**Table of density, Fermi velocity and mean nearest-neighbour distance for crystals that contain iridium**

We now look at 10 crystals that contain iridium. Their density, Fermi velocity and mean nearest-neighbour distance, as given below, come from r2SCAN calculations carried out in the unnamed plane-wave code.

| crystal | structure | density (g/cm³) | mean Fermi velocity (×10⁵ m/s) | mean nearest-neighbour distance (Å) |
|---|---|---|---|---|
| TiIrRuW | P4mm | 14.5 | 3.028 | 2.5710 |
| CuAgIrRu | P3m1 | 13.6 | 4.915 | 2.6393 |
| IrMo | R-3m | 16.2 | 6.622 | 2.7422 |
| IrRuSi2 | P4/mmm | 11.3 | 3.805 | 2.5482 |
| PtIrW2 | Pmm2 | 20.8 | 5.832 | 2.7383 |
| MnCoIrSi | F-43m | 11.2 | 6.629 | 2.5228 |
| PtIr3 | P-6m2 | 22.0 | 4.309 | 2.7041 |
| VIr3 | Cu3Au type | 18.8 | 5.181 | 2.6938 |
| TaCuIr2 | P4/mmm | 18.2 | 6.006 | 2.6870 |
| AgIr | WC type | 16.0 | 3.467 | 2.7286 |

The density ranges from 11.2 g/cm³ for MnCoIrSi up to 22.0 g/cm³ for PtIr3. There is a general tendency for the mean nearest-neighbour distance to be larger in crystals whose density is higher. An exception appears with PtIr3 and IrMo. The mean nearest-neighbour distance of PtIr3 is smaller (2.7041 Å, against 2.7422 Å for IrMo), even though PtIr3 has the higher density (22.0 g/cm³, against 16.2 g/cm³). VIr3 and AgIr form a further exception. The density of VIr3 is higher (18.8 g/cm³ against 16.0 g/cm³ for AgIr), while the mean nearest-neighbour distance of VIr3 is smaller, with 2.6938 Å against 2.7286 Å. For the 3 crystals that contain ruthenium, the mean density comes to 13.1 g/cm³. The remaining crystals average 17.6 g/cm³.

Calculations of this kind do not tell us whether all of these crystals can actually be made. Some of them exist only on paper.